**Computed Poisson's ratio, elastic constant C11, refractive index and elastic constant C12 of crystals that contain platinum**

This table holds the Poisson's ratio, elastic constant C11, refractive index and elastic constant C12 that I calculated for 8 crystals that contain platinum. The calculations were done with PBEsol in VASP.

```
crystal	structure	Poisson's ratio	C11 (GPa)	long-wavelength refractive index	C12 (GPa)
Rb2PtCl4	P4/mmm	0.2527	24	1.7	5.17
K2PtH4	I4/mmm	0.2864	26	1.7	11.10
Na2PtH6	Fm-3m	0.2287	45	1.9	15.46
TiPtSn	half-Heusler	0.3236	218	4.5	119.27
SrPtTeO6	P312	0.3094	218	2.1	115.22
HfPtSi	half-Heusler	0.3223	248	3.9	141.50
Mg2Pt3O8	R-3m	0.3615	251	2.4	103.43
PtP2	Pa-3	0.2375	431	4.3	79.83
```

A pair with similar elastic constant C11 but distinct refractive index is HfPtSi (248 GPa, 3.9) and Mg2Pt3O8 (251 GPa, 2.4). Crystals with a higher elastic constant C11 mostly have a higher refractive index as well. This does not hold for Mg2Pt3O8 and TiPtSn. Although Mg2Pt3O8 has the higher elastic constant C11 (251 GPa against 218 GPa), its refractive index of 2.4 is lower than that of TiPtSn, 4.5.